## Net spin moments per atom of crystals of three elements

Here are 7 crystals of three elements, with their net spin moments per atom as calculated with PBE0 using the unnamed code. Before these calculations, the crystal structures had been relaxed with PBEsol. Unlike the other columns, the mean atomic mass needs no calculation, since the formula alone fixes it.

| crystal | mean atomic mass (u) | net moment per atom (μB) |
|---|---|---|
| LuCrO3 (Pnma) | 55.0 | 0.6 |
| MnCdSe2 (Cm) | 81.3 | 0.0 |
| V2Mn2O7 (C2/m) | 29.4 | 0.9 |
| CrBiO3 (R32) | 61.8 | 0.6 |
| Na6MnCl8 (Fm-3m) | 31.8 | 0.3 |
| CrAgS2 (R3m) | 56.0 | 0.8 |
| Mn2P2O7 (C2/m) | 25.8 | 0.9 |

Among the 4 crystals that contain oxygen, the mean net spin moment per atom is 0.8 μB. For all the others it is 0.4 μB. Where the net spin moment per atom is larger, the mean atomic mass is mostly lower. Not every pair fits. With a net spin moment per atom of 0.8 μB, CrAgS2 is ahead of Na6MnCl8 at 0.3 μB, but its mean atomic mass of 56.0 u is higher than the 31.8 u of Na6MnCl8.